mBJ calculations in VASP supply the minimum direct gaps for the 7 crystals that contain strontium of this table. Before these calculations, the structures had been relaxed with r2SCAN. The column of mean atomic mass is taken from the formula of each crystal.

```
crystal              mean atomic mass (u)  minimum direct gap (eV)
Sr4CoCuN4 (C2/m)                    52.90                     0.37
SrMoSe4 (I4_1/a)                    83.24                     0.67
Sr2NbAlO6 (P4/mmm)                  39.11                     1.88
SrTl2PbI6 (C2/m)                   146.50                     3.20
BaSr2Sn3O9 (P4/mmm)                 54.18                     3.23
SrCaGaSbO6 (I-4)                    41.52                     3.55
Sr2HfSnO6 (I4/m)                    56.84                     5.88
```

Sr2HfSnO6 has the largest minimum direct gap in the table (5.88 eV). The smallest belongs to Sr4CoCuN4 (0.37 eV). The mean atomic mass does not follow the minimum direct gap in any clear way here. A near match in minimum direct gap (3.20 eV for SrTl2PbI6, 3.23 eV for BaSr2Sn3O9) comes with a clear gap in mean atomic mass (146.50 u against 54.18 u).